Below are calculated densities of states near the Fermi level for 12 crystals that contain niobium. The calculations used LDA and ran in FLEUR. The crystal structures were relaxed beforehand with a different method, PBEsol. The mean atomic mass is bookkeeping. It follows from the formula of each crystal.

\begin{tabular}{lrrr}
\hline
crystal & structure & mean atomic mass (u) & DOS within 0.2 eV of the Fermi level (states/eV per atom) \\
\hline
Nb3Sn & Cu3Au type & 99.4 & 1.00 \\
TaNbP2 & Pmm2 & 84.0 & 0.19 \\
ZrTa2NbSi4 & Pmmm & 82.3 & 0.44 \\
NbWSiC & Pmm2 & 79.2 & 0.44 \\
TaNbSiC & Pmm2 & 78.5 & 0.58 \\
Hf2TiNbN4 & Cmmm & 69.2 & 0.40 \\
ScNbInC & P-6m2 & 66.2 & 0.40 \\
NbAl2Ni4Mo & P4/mmm & 59.7 & 0.60 \\
ZrNbN2 & P4/mmm & 53.0 & 0.44 \\
ZrNbC2 & P4/mmm & 52.0 & 0.31 \\
NbO2 & rutile & 41.6 & 0.50 \\
NbSi3N4 & Pm-3m & 29.1 & 0.41 \\
\hline
\end{tabular}

Does the density of states near the Fermi level follow the mean atomic mass here? Not in any clear way. Nb3Sn has the highest density of states near the Fermi level in the table, at 1.00 states/eV per atom. TaNbP2 has the lowest, at 0.19 states/eV per atom.